We calculated the elastic constant C44, lattice parameter a, elastic constant C12 and Young's modulus of 10 crystals with the Heusler structure using HSE06 as implemented in the unnamed plane-wave code. The table below collects the values.

| crystal | C44 (GPa) | a (Å) | C12 (GPa) | Young's modulus (GPa) |
|---|---|---|---|---|
| V2CrFe | 106.8 | 5.7035 | 115.73 | 361.7 |
| FeCo2Ge | 137.0 | 5.7187 | 149.28 | 268.7 |
| LiIr2Si | 128.4 | 5.7484 | 135.69 | 378.7 |
| Al2CoNi | 125.9 | 5.7535 | 102.82 | 248.4 |
| Al2NiCu | 115.1 | 5.8310 | 127.13 | 178.8 |
| V2FeMo | 98.5 | 5.8806 | 125.84 | 325.5 |
| Al2NiPt | 99.8 | 5.9485 | 175.46 | 139.0 |
| Al2NiAg | 74.4 | 6.0605 | 122.82 | 119.2 |
| TaW2Mo | 104.0 | 6.3713 | 179.32 | 324.3 |
| TiTaW2 | 64.5 | 6.3905 | 193.31 | 165.8 |

Where the lattice parameter a was larger, the elastic constant C44 was usually lower. Not every pair followed this tendency. LiIr2Si had the larger lattice parameter a (5.7484 Å against 5.7035 Å for V2CrFe), yet its elastic constant C44 was higher: 128.4 GPa against 106.8 GPa. The lattice parameter a hardly separated TaW2Mo from TiTaW2 (6.3713 Å against 6.3905 Å). The elastic constant C44 did, at 104.0 GPa against 64.5 GPa.